## Table of volume per atom, minimum optical phonon frequency and maximum zone-centre phonon frequency without LO shift for crystals of two elements

The table below lists the volume per atom, minimum optical phonon frequency and maximum zone-centre phonon frequency without LO shift of 17 crystals of two elements. All values were calculated with PBEsol in Quantum ESPRESSO 7.5.

| crystal | volume per atom (Å³) | min. optical phonon at Γ (cm⁻¹) | max. phonon at Γ, no LO shift (cm⁻¹) |
|---|---|---|---|
| KBr (P6_3/mmc) | 43.14 | 41.5 | 129 |
| NbRu (P4/mmm) | 15.49 | 135.4 | 157 |
| PtRh2 (Immm) | 14.00 | 130.7 | 200 |
| RhRu (R-3m) | 13.42 | 127.4 | 217 |
| Hf3Ge (Pm-3n) | 19.39 | 74.5 | 219 |
| NaAg2 (cubic Laves) | 20.21 | 63.4 | 222 |
| FePt (P4/mmm) | 13.39 | 169.1 | 242 |
| NiMo (WC type) | 12.95 | 159.3 | 262 |
| HgO (wurtzite) | 17.18 | 34.4 | 277 |
| Ni3Si (Cu3Au type) | 10.36 | 209.1 | 339 |
| ZrNi2 (cubic Laves) | 13.53 | 99.7 | 343 |
| BaSi2 (P4_332) | 24.70 | 56.1 | 368 |
| SiSe2 (rutile) | 20.74 | -79.6 | 385 |
| SiSe2 (I-42d) | 25.40 | 64.8 | 444 |
| CuO (P4_2/mmc) | 10.67 | 174.5 | 540 |
| CaN2 (I4/mmm) | 12.37 | 275.5 | 1559 |
| LiN3 (C2/m) | 10.62 | 115.0 | 2235 |

The volume per atom and the minimum optical phonon frequency tend to run in opposite directions here. Where the volume per atom is larger, the minimum optical phonon frequency is mostly lower. FePt and LiN3 show an exception. The volume per atom is larger for FePt (13.39 Å³, against 10.62 Å³ for LiN3), yet the minimum optical phonon frequency of FePt is higher: 169.1 cm⁻¹ against 115.0 cm⁻¹. Comparing SiSe2 (I-42d) with HgO gives one more exception: SiSe2 (I-42d) has a larger volume per atom, 25.40 Å³ against 17.18 Å³, yet a higher minimum optical phonon frequency, 64.8 cm⁻¹ against 34.4 cm⁻¹. Where the table below lists a negative phonon frequency, read it as an imaginary frequency. The structure in that row is therefore not stable in this form.